### Computed values for crystals that contain caesium: minimum optical phonon frequency, band gap and maximum zone-centre phonon frequency without LO shift

Here is what I got for 10 crystals that contain caesium. The table lists their minimum optical phonon frequency, band gap and maximum zone-centre phonon frequency without LO shift, all calculated with LDA in GPAW 26.7.0.

```
crystal                     min. optical phonon at Γ (cm⁻¹)  band gap (eV)  max. phonon at Γ, no LO shift (cm⁻¹)
CsSnF3 (cubic perovskite)                           −182.24          1.015                                125.66
CsPbF3 (cubic perovskite)                            −79.50          2.220                                203.28
CsPbIBr2 (P4/mmm)                                    −36.44          0.959                                105.05
CsSnI2Br (P4/mmm)                                    −35.01          0.000                                 78.05
CsSrF3 (cubic perovskite)                            −30.85          6.293                                391.38
CsKHI (P4mm)                                          25.29          2.744                                642.61
CsCaCl3 (cubic perovskite)                            49.98          5.270                                303.49
CsLiSe (P4/nmm)                                       58.25          2.147                                358.40
CsNa2P (Heusler)                                      86.91          0.820                                148.42
CsKO (half-Heusler)                                  130.79          1.799                                192.77
```

I get the largest band gap for CsSrF3, 6.293 eV, and the smallest band gap for CsSnI2Br, 0.000 eV. Crystals with a higher maximum zone-centre phonon frequency without LO shift mostly have a larger band gap as well, though not in every case. One case that doesn't fit is CsKHI compared with CsSrF3. The maximum zone-centre phonon frequency without LO shift of CsKHI is 642.61 cm⁻¹ and that of CsSrF3 is 391.38 cm⁻¹, but the band gap of CsKHI (2.744 eV) is smaller than the 6.293 eV of CsSrF3.

The negative values in the phonon table are imaginary frequencies, written with a minus sign by convention. They tell me the structure is unstable in this form.